## Crystals of space group P-4m2: density and volume per atom

Here are 8 crystals of space group P-4m2 with their density and volume per atom. These values come from PET-OMat-S+D3(BJ) calculations run in UPET 0.3.1. The mean atomic mass is listed for reference. It is fixed by the composition, not computed.

```
crystal     density (g/cm³)  mean atomic mass (u)  volume per atom (Å³)
InCuTe2                6.75                108.39                 26.66
AlGaIn2Sb4             5.30                101.67                 31.88
ZrHfSe4                6.89                 97.60                 23.52
MgHgSe2                5.76                 95.71                 27.60
AlGaIn2As4             5.08                 78.25                 25.57
AlGaIn2P4              4.11                 56.28                 22.73
TaAlO4                 7.58                 45.32                  9.93
GeSiC2                 4.68                 31.18                 11.06
```

Looking down the columns, crystals with a larger volume per atom usually also show a higher mean atomic mass. For AlGaIn2Sb4 and InCuTe2, the volume per atom is 31.88 Å³ and 26.66 Å³, and the mean atomic mass is 101.67 u and 108.39 u. Here the crystal with the larger volume per atom has the lower mean atomic mass, against the tendency. The volume per atom climbs step by step along AlGaIn2P4 22.73 Å³, AlGaIn2As4 25.57 Å³, AlGaIn2Sb4 31.88 Å³, where only one element changes down a single group.